**Electron affinity, ionisation energy and band gap for films that contain boron**

The table lists the electron affinity, ionisation energy and band gap of 11 films that contain boron. All values were calculated with r2SCAN in the unnamed plane-wave code.

```
crystal            crystal structure   film  electron affinity (eV)  ionisation energy (eV)  band gap (eV)
Ga4BSb2As3(11-20)                R3m  6.0 Å                    4.83                     5.1           0.24
InBPN(11-20)                    P3m1  5.1 Å                    4.43                     5.1           0.67
BP(11-20)                   wurtzite  7.9 Å                    4.54                     5.9           1.31
CuBSe2(110)                    I-42d  7.4 Å                    3.93                     5.2           1.31
AlBSb2(11-20)                    R3m  4.0 Å                    4.04                     5.4           1.33
InAg2BS4(100)                    I-4  8.3 Å                    4.30                     5.8           1.50
YInB2N4(010)                      Cm  7.2 Å                    2.85                     4.4           1.50
AlBPN(11-20)                    P3m1  7.9 Å                    3.25                     5.3           2.08
AlBN2(010)                    Pmc2_1  5.0 Å                    3.64                     6.3           2.67
BAsO4(100)                       I-4  4.6 Å                    3.37                     6.8           3.41
BN(10-10)                   wurtzite  4.4 Å                    0.90                     5.9           5.03
```

Of all entries, BN(10-10) shows the largest band gap, 5.03 eV. At the other end is Ga4BSb2As3(11-20), with 0.24 eV. A larger band gap usually goes with a smaller electron affinity in this table. Compare AlBN2(010) and YInB2N4(010). AlBN2(010) has the larger band gap, 2.67 eV against 1.50 eV. Its electron affinity, 3.64 eV, is still larger than the 2.85 eV of YInB2N4(010).